We consider here 10 crystals of space group Pm, whose longitudinal speed of sound and volume per atom were computed with MACE-MPA-0 in MACE 0.3.16 and are listed in the table that follows. The column giving the mean atomic mass is derived from the formula, not from the calculations.

| crystal | mean atomic mass (u) | longitudinal speed of sound (km/s) | volume per atom (Å³) |
|---|---|---|---|
| Be2AlGa3O8 | 27.30 | 7.365 | 11.4 |
| YSc4In3N8 | 45.33 | 7.191 | 12.4 |
| Ni6IrRuSi8 | 54.38 | 6.107 | 12.7 |
| Ga5In3N8 | 50.32 | 5.921 | 13.1 |
| MgSc2In2CdO8 | 41.73 | 5.809 | 13.8 |
| CoNiIr2Si4 | 76.80 | 5.608 | 13.3 |
| Ni3PtSi3Ge | 66.01 | 5.510 | 13.3 |
| Pt4Si3Ge | 117.15 | 4.594 | 15.6 |
| Ni2Pd4Ge2Sn | 89.67 | 4.450 | 15.1 |
| Zn2BeHgTe4 | 106.35 | 3.528 | 29.6 |

No crystal in the table exceeds Be2AlGa3O8 in longitudinal speed of sound (7.365 km/s), and none falls below Zn2BeHgTe4 (3.528 km/s). On the whole, crystals with a higher longitudinal speed of sound have a smaller volume per atom, though the tendency is not without exceptions. Compare MgSc2In2CdO8 with Ni3PtSi3Ge: the longitudinal speed of sound is higher for MgSc2In2CdO8 (5.809 km/s, against 5.510 km/s), whereas the volume per atom is larger (13.8 Å³, against 13.3 Å³). The 3 crystals that contain germanium have a mean longitudinal speed of sound of 4.851 km/s, the remainder one of 5.933 km/s.